### A table of maximum zone-centre phonon frequency without LO shift, formation energy, Young's modulus and bulk modulus for crystals that contain titanium

For each of 16 crystals that contain titanium, we calculated the maximum zone-centre phonon frequency without LO shift, formation energy, Young's modulus and bulk modulus with PBE+D3(BJ), using the unnamed plane-wave code, and the results are collected in the table below.

| crystal | structure | max. phonon at Γ, no LO shift (cm⁻¹) | formation energy (eV/atom) | Young's modulus (GPa) | bulk modulus (GPa) |
|---|---|---|---|---|---|
| Ti2CS2 | I4/mmm | 584.05 | -0.7964 | 107 | 66.74 |
| TiPtS4 | P-3m1 | 361.42 | -0.9320 | 87 | 48.81 |
| Ti2BrN2Cl | Pmm2 | 646.57 | -1.5609 | 83 | 46.58 |
| Ti4BrN4Cl3 | Fmm2 | 785.78 | -1.5907 | 82 | 46.19 |
| TiMoS4 | P-6m2 | 445.10 | -1.1345 | 78 | 55.15 |
| TiSe2 | CdI2 type | 310.73 | -1.1251 | 76 | 44.40 |
| TiPtS4 | P2/m | 340.58 | -0.8620 | 71 | 44.62 |
| Ti2SnS6 | P-3m1 | 382.24 | -1.0978 | 69 | 41.05 |
| TiBiO3 | R-3 | 655.83 | -2.0997 | 60 | 31.57 |
| TiNbS4 | P-6m2 | 394.84 | -1.2258 | 56 | 54.47 |
| TiGePTe2 | R3m | 291.41 | -0.3644 | 52 | 41.93 |
| TiSnSe4 | P2/m | 272.91 | -0.6804 | 46 | 38.30 |
| TiSiS4 | P-4m2 | 608.96 | -0.8885 | 42 | 30.08 |
| TiSnTe4 | P2/m | 246.43 | -0.3747 | 41 | 37.19 |
| TiTeS | P6_3mc | 368.58 | -0.9660 | 37 | 37.59 |
| HfTiCl8 | P2 | 440.26 | -1.8125 | 16 | 11.61 |

The bulk modulus follows the Young's modulus fairly well here. In most pairs of crystals, the one with the higher Young's modulus also has the higher bulk modulus. Not every pair follows this pattern. Compare TiSe2 and TiNbS4: TiSe2 has the higher Young's modulus, 76 GPa to 56 GPa, and still its bulk modulus, 44.40 GPa, is lower than the 54.47 GPa of TiNbS4. We see a further exception when TiBiO3 is compared with TiSnSe4. Here TiBiO3 has the higher Young's modulus, 60 GPa against 46 GPa for TiSnSe4. Its bulk modulus, however, is lower: 31.57 GPa for TiBiO3 and 38.30 GPa for TiSnSe4. The bulk modulus ranges from 11.61 GPa for HfTiCl8 up to 66.74 GPa for Ti2CS2.